# Outward shift of the neighbours and gap between filled and empty levels of calcium vacancies in crystals that contain oxygen

We calculated outward shift of the neighbours and gap between filled and empty levels for 8 calcium vacancies in crystals that contain oxygen. The method was r2SCAN, and the program was VASP.

```
crystal    crystal structure                                       defect  mean outward shift of neighbours (Å)  gap between filled and empty levels (eV)
CaH2CClO3               C2/m                 Ca vacancy, cell of 31 atoms                                  0.07                                      4.07
KCaCO3F                P-6m2                 Ca vacancy, cell of 27 atoms                                  0.10                                      0.25
CaSeO4                I4_1/a                 Ca vacancy, cell of 23 atoms                                  0.05                                      0.04
CaLi2SiO4              I-42m                 Ca vacancy, cell of 31 atoms                                  0.12                                      0.02
Ca4Sb2O               I4/mmm  Ca vacancy (10-fold site), cell of 34 atoms                                  0.34                                      0.00
SrCaTi2O6              I-42m                 Ca vacancy, cell of 39 atoms                                  0.18                                      0.00
Ca2PbO4                 Pbam                 Ca vacancy, cell of 27 atoms                                  0.17                                      0.00
CaCO3                   R-3c                 Ca vacancy, cell of 39 atoms                                  0.14                                      0.00
```

On the whole, the outward shift of the neighbours drops as the gap between filled and empty levels rises. The Ca vacancy in CaH2CClO3 and the Ca vacancy in CaSeO4 go against the tendency. The gap between filled and empty levels is larger for the Ca vacancy in CaH2CClO3, at 4.07 eV against 0.04 eV. Its outward shift of the neighbours is still larger, at 0.07 Å against 0.05 Å. For the 3 crystals that contain carbon, the mean gap between filled and empty levels is 1.44 eV. For the rest it is 0.01 eV.